### Calculated band gap and effective hole mass for crystals that contain lithium

For 11 crystals that contain lithium, the band gap and effective hole mass below were calculated with r2SCAN+D3(BJ) in GPAW. Structure relaxation was done separately, with PBEsol. The column for mean atomic mass is derived from the formula alone.

```
crystal        structure  mean atomic mass (u)  band gap (eV)  hole mass (mₑ)
Li2Te       antifluorite                  47.2            2.9            0.48
Li8TeS3            Pm-3m                  23.3            3.0            0.64
LiGa2AgTe4           I-4                  95.6            1.5            0.31
LiAlO2              R-3m                  16.5            7.4            1.73
LiGaTe2            I-42d                  83.0            2.0            0.37
Li2ZnSnS4          I-42m                  40.8            2.3            0.63
LiAlTe2            I-42d                  72.3            2.7            0.46
Li8Te3S            Pm-3m                  39.2            2.8            0.52
Li2S        antifluorite                  15.3            3.9            0.74
Li2AlGaTe4           I-4                  77.6            2.0            0.42
LiZnAlF6            P312                  23.7            6.6            2.03
```

Crystals with a higher mean atomic mass mostly have a smaller effective hole mass. One exception: LiZnAlF6 has a higher mean atomic mass than Li2S (23.7 u against 15.3 u), while its effective hole mass is larger (2.03 mₑ against 0.74 mₑ). The effective hole mass averages 0.46 mₑ over the 7 crystals that contain tellurium and 1.28 mₑ over all others. Li8TeS3 (23.3 u) and LiZnAlF6 (23.7 u) nearly match in mean atomic mass. In effective hole mass they differ clearly, 0.64 mₑ against 2.03 mₑ.